This table holds calculated Debye temperature and elastic constant C11 for 9 crystals of space group P-4m2. The calculations used PBEsol and were run in VASP 6.6.1. Unlike the other columns, the mean atomic mass follows from the formula alone and needs no calculation.

| crystal | mean atomic mass (u) | elastic Debye temperature (K) | C11 (GPa) |
|---|---|---|---|
| Cd2SeS | 84.0 | 198.6 | 84.4 |
| La2O3 | 65.2 | 324.3 | 168.9 |
| Hg2TeSe | 151.9 | 137.0 | 70.7 |
| Ca2CdSe2F2 | 55.5 | 307.1 | 117.1 |
| Si3Ge | 39.2 | 520.9 | 174.9 |
| GaIn2As2P | 80.0 | 278.3 | 110.8 |
| In2BiSb | 140.1 | 159.9 | 63.6 |
| Co2NCl | 41.8 | 341.3 | 234.5 |
| MgScInC2 | 41.6 | 395.3 | 136.5 |

The elastic constant C11 is highest for Co2NCl (234.5 GPa) and lowest for In2BiSb (63.6 GPa). Where the Debye temperature is higher, the elastic constant C11 is mostly higher too.

An exception to this is Si3Ge. Its Debye temperature (520.9 K) is higher than that of Co2NCl (341.3 K), yet its elastic constant C11 (174.9 GPa) is lower than the 234.5 GPa of Co2NCl. For the crystals that contain selenium, 3 in all, the mean elastic constant C11 comes to 90.7 GPa, against 148.2 GPa for the remaining ones.